Listed here are 12 crystals that contain sulfur together with their effective hole mass and band gap, each obtained from an MS2 calculation in VASP. The crystal structures had been relaxed with PBE before these calculations.

| crystal | structure | hole mass (mₑ) | band gap (eV) |
|---|---|---|---|
| ZnHgSiS4 | I-4 | 0.8 | 2.04 |
| Ge2CSO | Cc | 1.6 | 1.84 |
| Zn4SeS3 | R3m | 0.4 | 1.80 |
| Pb2SeS | P3m1 | 0.4 | 1.41 |
| TaNbS5 | Pmn2_1 | 1.0 | 1.14 |
| Pb7SeS6 | R3m | 0.8 | 1.05 |
| Cd4SeS3 | R3m | 0.4 | 1.00 |
| Cd7SeS6 | R3m | 0.4 | 1.00 |
| NaScTeS | R3m | 0.4 | 0.88 |
| Pb5Te2SeS2 | I4mm | 0.3 | 0.69 |
| MgPbSeS | Pmm2 | 0.3 | 0.41 |
| Ge5Te2SeS2 | I4mm | 0.2 | 0.39 |

Among these crystals, ZnHgSiS4 has the largest band gap, at 2.04 eV, and Ge5Te2SeS2 the smallest, at 0.39 eV. Taken as a whole, the table shows a tendency for the effective hole mass to be larger in crystals whose band gap is larger. Zn4SeS3 goes against this trend. Its band gap is larger than that of Pb7SeS6, 1.80 eV against 1.05 eV. Yet its effective hole mass is smaller, 0.4 mₑ against 0.8 mₑ. The 3 crystals that contain tellurium have a mean band gap of 0.65 eV, and the others one of 1.30 eV. Calculations of this kind do not show whether all of these crystals can be made, and some of them exist only on paper.